### Table of crystals that contain molybdenum with mean nearest-neighbour distance and maximum atomic spin moment

Below are 13 crystals that contain molybdenum. Their mean nearest-neighbour distance and maximum atomic spin moment were calculated with PBE. The program was VASP 6.6.1. The column with the mean atomic mass needs no calculation. The formula determines it.

| crystal | structure | mean atomic mass (u) | mean nearest-neighbour distance (Å) | max. spin moment of an atom (μB) |
|---|---|---|---|---|
| Cr2MoO9 | Cmmm | 28.7 | 1.823 | 0.11 |
| MnMoN | Imma | 55.0 | 1.988 | 1.07 |
| IrMoO4 | Cmmm | 58.7 | 1.992 | 0.98 |
| FeMoB2 | I4_1md | 43.4 | 2.030 | 1.70 |
| ZrHfMo2O8 | C222 | 49.1 | 2.037 | 1.56 |
| Ti2Cr2MoN5 | R3m | 36.6 | 2.087 | 2.41 |
| TiCrMoN3 | P3m1 | 39.6 | 2.092 | 2.33 |
| Ti2WMoC2N2 | Pm | 53.4 | 2.169 | 0.57 |
| AlMo4Se8 | R3m | 80.2 | 2.455 | 0.22 |
| AlCo6Mo | P-6m2 | 59.6 | 2.495 | 1.02 |
| Hf2TiMoSi2 | P2_1/m | 92.8 | 2.614 | 0.38 |
| FeMo3 | R-3m | 85.9 | 2.662 | 2.12 |
| Hf2MnAl2Mo | Amm2 | 93.6 | 2.693 | 2.48 |

Crystals with a larger mean nearest-neighbour distance mostly have a higher mean atomic mass as well. An exception is Ti2Cr2MoN5. Its mean nearest-neighbour distance of 2.087 Å is larger than the 1.988 Å of MnMoN. Its mean atomic mass of 36.6 u is lower than the 55.0 u of MnMoN. The largest mean nearest-neighbour distance in the table belongs to Hf2MnAl2Mo, at 2.693 Å. The smallest belongs to Cr2MoO9, at 1.823 Å.